# Minimum direct gaps in crystals that contain hydrogen

For 12 crystals that contain hydrogen, the minimum direct gaps given below were calculated with HSE06, using VASP. These calculations used structures relaxed in advance with PBEsol. The mean atomic mass is not a result of the calculations. It follows from the chemical formula.

| crystal | structure | minimum direct gap (eV) | mean atomic mass (u) |
|---|---|---|---|
| CaGeH6 | R-3 | 2.836 | 14.8 |
| KAl2TlH8 | Cmmm | 3.227 | 25.5 |
| CsH | CsCl type | 3.624 | 67.0 |
| Rb2PtH4 | I4/mmm | 3.769 | 52.9 |
| CaH12Br2O6 | P321 | 5.579 | 14.7 |
| LiTeH | Pmc2_1 | 2.841 | 45.2 |
| Na2BH4ClO4 | P4/nmm | 6.692 | 13.4 |
| Cu2HIO | Pnma | 2.316 | 54.2 |
| NaH | rock salt | 5.837 | 12.0 |
| Na2AlH4ClO4 | P4/nmm | 6.443 | 14.7 |
| Na2GaH4ClO4 | P4/nmm | 6.121 | 18.3 |
| SrGaGeH | P3m1 | 1.229 | 57.7 |

A higher mean atomic mass tends to accompany a smaller minimum direct gap, though not in every case. Rb2PtH4 and CaGeH6 are one exception. Rb2PtH4 has the higher mean atomic mass of the two, 52.9 u compared with 14.8 u, while its minimum direct gap, 3.769 eV, is larger than that of CaGeH6, 2.836 eV. The mean atomic mass of CaGeH6 (14.8 u) is close to that of Na2AlH4ClO4 (14.7 u). Their minimum direct gap, however, differs clearly, at 2.836 eV and 6.443 eV.